This table collects 11 crystals of space group P3m1 that contain arsenic. Their elastic constant C33 and lattice parameter a were calculated with the unnamed code at the r2SCAN level.

\begin{tabular}{lrr}
\hline
crystal & C33 (GPa) & a (Å) \\
\hline
TaWMoAs3 & 399.3 & 3.36 \\
Al2GaAs2P & 161.4 & 3.97 \\
AlGa5SbAs5 & 157.0 & 4.05 \\
Al6SbAs5 & 146.1 & 4.07 \\
Y3Sc2InAs6 & 143.0 & 4.03 \\
AlIn2AsP2 & 139.4 & 4.12 \\
Al3SbAs2 & 138.1 & 4.13 \\
GaIn2As2P & 129.9 & 4.17 \\
In3AsP2 & 122.8 & 4.22 \\
GaIn2As3 & 121.9 & 4.22 \\
Sc3GaAs4 & 92.2 & 4.53 \\
\hline
\end{tabular}

If you sort by elastic constant C33, TaWMoAs3 comes out on top with 399.3 GPa, while Sc3GaAs4 sits at the bottom with 92.2 GPa. Looking at elastic constant C33 and lattice parameter a side by side, most crystals with a higher elastic constant C33 show a smaller lattice parameter a. One exception is AlGa5SbAs5. Its elastic constant C33 is higher than that of Y3Sc2InAs6 (157.0 GPa against 143.0 GPa), yet its lattice parameter a is larger (4.05 Å against 4.03 Å).